We calculated the effective electron mass and effective hole mass of 6 crystals that contain chlorine with LDA, using SIESTA. The results are listed below. The geometries used here come from earlier relaxations with PBE+D3(BJ). The mean atomic mass was obtained from the formula and is not an output of the runs.

| crystal | structure | electron mass (mₑ) | hole mass (mₑ) | mean atomic mass (u) |
|---|---|---|---|---|
| Si2GePb3Cl18 | R32 | 4.03 | 3.00 | 57.9 |
| LiYPCl | R3m | 0.76 | 1.59 | 40.6 |
| CaMgCl4 | C2/m | 0.66 | 1.24 | 34.4 |
| AlAuCl4 | C2/m | 0.49 | 2.56 | 61.0 |
| HfTi3N4Cl4 | Cmm2 | 0.38 | 0.34 | 43.3 |
| Ti2BrN2Cl | Pmm2 | 0.27 | 0.26 | 39.9 |

Of all entries, Si2GePb3Cl18 has the largest effective electron mass (4.03 mₑ) and Ti2BrN2Cl the smallest effective electron mass (0.27 mₑ). Crystals with a larger effective hole mass mostly have a larger effective electron mass as well. AlAuCl4 and LiYPCl run counter to this tendency. The effective hole mass of AlAuCl4 (2.56 mₑ) exceeds that of LiYPCl (1.59 mₑ), whereas the effective electron mass of AlAuCl4 (0.49 mₑ) is smaller than that of LiYPCl (0.76 mₑ).